Each row below is one of 6 films that contain oxygen, with its minimum direct gap, ionisation energy and electron affinity as calculated by VASP 6.6.1 using HSE12. Before these calculations, the crystal structures had been relaxed with HSE06.

| crystal | crystal structure | film | minimum direct gap (eV) | ionisation energy (eV) | electron affinity (eV) |
|---|---|---|---|---|---|
| TaNO(110) | P2_1/c | 10.5 Å | 3.26 | 6.210 | 3.0 |
| SnO2(101) | rutile | 10.7 Å | 2.74 | 8.650 | 5.9 |
| SrO2(100) | Cmcm | 10.3 Å | 4.44 | 5.359 | 1.0 |
| GaHO2(010) | Pnma | 5.9 Å | 5.30 | 8.833 | 3.5 |
| Li3AlGa2O6(010) | Cm | 13.8 Å | 3.78 | 7.259 | 3.5 |
| HfO2(110) | P2_1/c | 7.2 Å | 5.84 | 7.346 | 1.5 |

The ionisation energy spans from 5.359 eV for SrO2(100) up to 8.833 eV for GaHO2(010). There is a general trend in the table for the electron affinity to be larger where the ionisation energy is higher. The trend does not hold for GaHO2(010) and SnO2(101). GaHO2(010) has a higher ionisation energy than SnO2(101) (8.833 eV and 8.650 eV). Its electron affinity of 3.5 eV is still smaller than the 5.9 eV of SnO2(101). With an ionisation energy of 7.259 eV for Li3AlGa2O6(010) and 7.346 eV for HfO2(110), the two are almost equal in ionisation energy. Their electron affinity values, 3.5 eV and 1.5 eV, are not.